Films with (001) faces: density of states near the Fermi level and work function

Data: density of states near the Fermi level and work function of 14 films with (001) faces, each value calculated in SIESTA 5.4.2 with LDA. The structures used here are those relaxed with r2SCAN.

```
crystal        crystal structure    film  DOS within 0.2 eV of the Fermi level (states/eV per atom)  work function (eV)
Hf2NbC3(001)              I4/mmm   6.8 Å                                                       0.29                3.68
NiSi(001)                  P2_13   8.9 Å                                                       0.31                4.82
Cu6Ag(001)                  C2/m  17.2 Å                                                       0.31                4.50
ZrN(001)               rock salt  20.5 Å                                                       0.34                2.42
InAu3Sb2(001)             I4/mmm   8.6 Å                                                       0.40                4.88
TiNbSi4(001)                C2/m  14.3 Å                                                       0.47                4.47
Ti2AlO5(001)                Cmcm  19.3 Å                                                       0.53                3.26
Ta2NbSi6(001)               C222  19.7 Å                                                       0.57                4.29
NiSbS(001)                 P2_13   5.9 Å                                                       0.64                4.78
CrMoSi2(001)                P2_1   9.4 Å                                                       0.74                4.11
NbIrSi(001)                 Pnma   7.3 Å                                                       0.79                4.50
NiAuSn(001)               I4/mmm   6.3 Å                                                       0.84                4.71
Nb2W(001)                 I4/mmm  19.4 Å                                                       1.07                3.44
FeCo4Ni4(001)             I4/mmm   5.2 Å                                                       1.55                4.72
```

For these crystals, the work function gives no clear indication of the density of states near the Fermi level.